**Defect formation energy, outward shift of the neighbours and maximum shift of a host atom of sulfur vacancies**

This page collects calculated defect formation energy, outward shift of the neighbours and maximum shift of a host atom for 8 sulfur vacancies. The calculations used PBE+D3(BJ) in VASP 6.6.1.

| crystal | crystal structure | defect | defect formation energy (eV) | mean outward shift of neighbours (Å) | max. shift of a host atom (Å) |
|---|---|---|---|---|---|
| WSeS | P-6m2 | S vacancy (site 2 of 2), cell of 35 atoms | 3.610 | 0.0 | 0.04 |
| Mo2TeSeS2 | P3m1 | S vacancy (site 2 of 2), cell of 23 atoms | 3.626 | 0.0 | 0.07 |
| MoSeS | Cm | S vacancy (site 1 of 3), cell of 26 atoms | 3.210 | 0.0 | 0.07 |
| MoS2 | P6_3/mmc | S vacancy, +1.5% biaxial strain in the (0001) plane, cell of 23 atoms | 3.470 | 0.0 | 0.04 |
| TiSnSeS3 | P3m1 | S vacancy (site 2 of 3), +1.6% biaxial strain in the (0001) plane, cell of 23 atoms | 2.783 | 0.3 | 0.30 |
| ZrHf2TiS8 | P2/m | S vacancy (next to 2 Hf and 1 Ti), cell of 23 atoms | 3.664 | 0.1 | 0.15 |
| WS2 | P6_3/mmc | S vacancy, +2.4% biaxial strain in the (0001) plane, cell of 23 atoms | 2.387 | 0.0 | 0.04 |
| W4Te3S5 | Pm | S vacancy (site 1 of 5), cell of 23 atoms | 3.935 | 0.0 | 0.05 |

Averaged over the 3 crystals that contain tungsten, the maximum shift of a host atom is 0.04 Å. For the rest it is 0.13 Å. Where the outward shift of the neighbours is larger, the maximum shift of a host atom is usually larger too.